## Computed formation energy and mean nearest-neighbour distance for a set of crystals that contain cadmium

Table 1 gives calculated values of formation energy and mean nearest-neighbour distance for 10 crystals that contain cadmium. The calculations used PBE and were run in GPAW. The column of mean atomic masses is derived from the formulas, not from the calculations.

| crystal | structure | mean atomic mass (u) | formation energy (eV/atom) | mean nearest-neighbour distance (Å) |
|---|---|---|---|---|
| ZnCd4O5 | I4/m | 59.5 | −1.03 | 2.2475 |
| BaCd3O4 | Pm-3m | 67.3 | −1.19 | 2.5140 |
| Zn2Cd2Te2SeS | Pmm2 | 90.2 | −0.54 | 2.5530 |
| CdPt5As | P4/mmm | 166.1 | −0.24 | 2.6287 |
| CdSe | P3_221 | 95.7 | −0.52 | 2.6755 |
| MgCd2Te3 | P3m1 | 105.3 | −0.60 | 2.8357 |
| CdSe | rock salt | 95.7 | −0.48 | 2.8641 |
| SrCdP | P-6m2 | 77.0 | −0.56 | 2.8653 |
| LiCdSn | P6_3/mmc | 79.4 | −0.17 | 2.9828 |
| InCdSn2 | Heusler | 116.2 | 0.09 | 3.2582 |

Where the mean nearest-neighbour distance is larger, the formation energy is usually higher as well. A counterexample is found in SrCdP and CdPt5As. With 2.8653 Å against 2.6287 Å, SrCdP has the larger mean nearest-neighbour distance. With −0.56 eV/atom against −0.24 eV/atom, its formation energy is still lower than that of CdPt5As. At 0.09 eV/atom, the formation energy of InCdSn2 is the highest in the set. At −1.19 eV/atom, that of BaCd3O4 is the lowest. With 2.5140 Å and 2.5530 Å, the mean nearest-neighbour distances of BaCd3O4 and Zn2Cd2Te2SeS are close. Their formation energies of −1.19 eV/atom and −0.54 eV/atom are not.